**Elastic constant C44, shear modulus and elastic constant C12 of crystals that contain titanium**

Using MACE-MPA-0 in MACE, we computed the elastic constant C44, shear modulus and elastic constant C12 of 14 crystals that contain titanium. The table summarizes what came out.

```
crystal     structure  C44 (GPa)  shear modulus (GPa)  C12 (GPa)
Hf2TiC2N        P-3m1        185                181.7        138
Ti8Al2C3N3      P-3m1        133                135.6        113
Ba2TiSiO6       Fm-3m        164                117.3        139
TiNb4N5        I4/mmm         72                107.5        293
TiNbN2           P321         94                107.1        239
Ti2RuMo2       I4/mmm         57                 84.6        127
TiCo4W           R-3m         81                 84.2        158
TiMoN           I-4m2         87                 82.5        174
MgTi6AlC2      P4/mmm         74                 77.3         79
Sr2TiReO6       Fm-3m         66                 76.0        108
TiAlIr           I4mm         75                 73.3        137
TiTaGe2        P4/mmm         33                 63.5        170
TiSiC2            R3m         57                 59.4        155
La2ScTiO6       Fm-3m         31                 51.2        110
```

Knowing the shear modulus of a crystal in this set does not tell you much about its elastic constant C12. The elastic constant C12 spans a range from 79 GPa for MgTi6AlC2 up to 293 GPa for TiNb4N5. Group the rows into the 5 crystals that contain nitrogen and the rest. The first group has a mean elastic constant C12 of 191 GPa, the second a mean of 131 GPa.